In-plane Young's modulus and effective electron mass for a set of single layers that contain selenium

Using VASP with LDA, we calculated the in-plane Young's modulus and effective electron mass of 12 single layers that contain selenium. Here are the numbers.

| crystal | in-plane Young's modulus (N/m) | electron mass (mₑ) |
|---|---|---|
| WSeS | 140.6 | 0.659 |
| Sc2TeSe2 | 78.3 | 0.640 |
| WSe2 | 130.2 | 0.572 |
| SnSeS | 67.6 | 0.324 |
| HfSe2 | 71.5 | 0.286 |
| In2TeSe | 48.1 | 0.159 |
| Bi2Se3 | 63.4 | 0.150 |
| Ga2TeSe | 67.2 | 0.147 |
| GaSe | 75.9 | 0.145 |
| Sb2Se3 | 69.5 | 0.125 |
| Bi2TeSe2 | 57.0 | 0.089 |
| SnSe | 56.1 | 0.080 |

As a rule of thumb for this table, the larger the effective electron mass, the higher the in-plane Young's modulus, although the trend is not strict. One exception is In2TeSe compared with Sb2Se3: In2TeSe has the larger effective electron mass of the two (0.159 mₑ against 0.125 mₑ), yet its in-plane Young's modulus is lower (48.1 N/m against 69.5 N/m). The effective electron mass is largest for WSeS (0.659 mₑ) and smallest for SnSe (0.080 mₑ).